### Work function, maximum atomic spin moment and energy above the bulk of sheets that contain iron

Here we compare 7 sheets that contain iron by their work function, maximum atomic spin moment and energy above the bulk. Every value comes from an rVV10 calculation in VASP.

```
crystal            form  work function (eV)  max. spin moment of an atom (μB)  energy above the bulk (J/m²)
MnFeP2Te6      2 layers               4.678                             3.007                           0.5
FeI2           3 layers               5.216                             3.383                           0.3
TiFeI6         2 layers               5.300                             3.392                           0.3
FeBr2          2 layers               5.480                             3.468                           0.3
CdFeBr4        2 layers               5.627                             3.471                           0.3
MnFeCl4        2 layers               5.865                             4.432                           0.3
FeClO      single layer               6.598                             3.414                           0.3
```

Where the work function is larger, the maximum atomic spin moment tends to be larger too. Compare FeClO with CdFeBr4. The work function is larger for FeClO, 6.598 eV against 5.627 eV, and still the maximum atomic spin moment of FeClO is smaller: 3.414 μB against 3.471 μB.